This table gives calculated values of density and mean nearest-neighbour distance for 10 crystals that contain carbon. The calculations were done with optB88-vdW in CP2K. Unlike the other columns, the mean atomic mass is simply worked out from the formula of each crystal.

```
crystal            density (g/cm³)  mean nearest-neighbour distance (Å)  mean atomic mass (u)
TaNbC2 (R-3m)               11.029                                 2.23                    74
TaNbCN (Cm)                 11.021                                 2.24                    75
HfC (rock salt)             12.648                                 2.32                    95
Ti2NbCN2 (Imm2)              6.157                                 2.13                    38
SiC (Imm2)                   3.046                                 1.84                    20
TiWC (R3m)                  10.626                                 2.11                    81
Zr3CN2 (Immm)                6.896                                 2.32                    52
Hf2PbC (P6_3/mmc)           13.205                                 2.50                   144
Si6GeC5 (P3m1)               3.280                                 1.94                    25
GePb6C7 (R3m)                8.822                                 2.05                   100
```

In most cases, a crystal whose mean atomic mass is higher also has a higher density. Not every pair follows this. The density of GePb6C7 (8.822 g/cm³) is lower than that of TaNbC2 (11.029 g/cm³), even though GePb6C7 has a higher mean atomic mass, 100 u against 74 u. GePb6C7 is the less dense of the two even though its atoms are heavier. The reason is that they take up more room: a volume per atom of 18.8 Å³ against 11.2 Å³ for TaNbC2. Since density is mean atomic mass over volume per atom, the extra room outweighs the extra mass. The density ranges from 3.046 g/cm³ for SiC up to 13.205 g/cm³ for Hf2PbC.